Data brief on crystals of space group P4/mmm: effective hole mass and minimum direct gap

For 13 crystals of space group P4/mmm, I give the effective hole mass and minimum direct gap below. These are calculated values, obtained with LAK as implemented in VASP. The crystal structures were relaxed beforehand with PBEsol. The column for mean atomic mass is derived from each formula, not computed.

```
crystal	hole mass (mₑ)	mean atomic mass (u)	minimum direct gap (eV)
YScN2	0.38	40.5	0.593
CaPb3Se2S2	0.14	110.5	0.819
Sr2NbBiO6	0.21	57.3	0.873
NaInICl	0.16	75.0	1.168
Li4PbSe2I2	0.93	71.9	1.363
BaLi4Se2I2	0.86	64.1	1.784
ZrTiPb2O6	0.49	64.9	2.198
TiSnPb2O6	0.54	67.7	2.396
SrLi4Se2I2	0.79	58.6	2.502
CaLi4Se2I2	0.71	53.3	2.909
Ca2TiSnO6	1.20	34.3	3.150
La2ScAlO6	0.78	44.6	3.532
Cs3I2Br	1.10	122.1	4.555
```

Cs3I2Br has the largest minimum direct gap here (4.555 eV), while YScN2 has the smallest (0.593 eV). On the whole, the minimum direct gap follows the effective hole mass: a larger effective hole mass mostly comes with a larger minimum direct gap.

Li4PbSe2I2 and CaLi4Se2I2 do not fit the tendency. With 0.93 mₑ against 0.71 mₑ, Li4PbSe2I2 has the larger effective hole mass, while its minimum direct gap of 1.363 eV is smaller than the 2.909 eV of CaLi4Se2I2. I see a steady fall of the minimum direct gap in the series CaLi4Se2I2 2.909 eV, SrLi4Se2I2 2.502 eV, BaLi4Se2I2 1.784 eV, where one element moves down its group.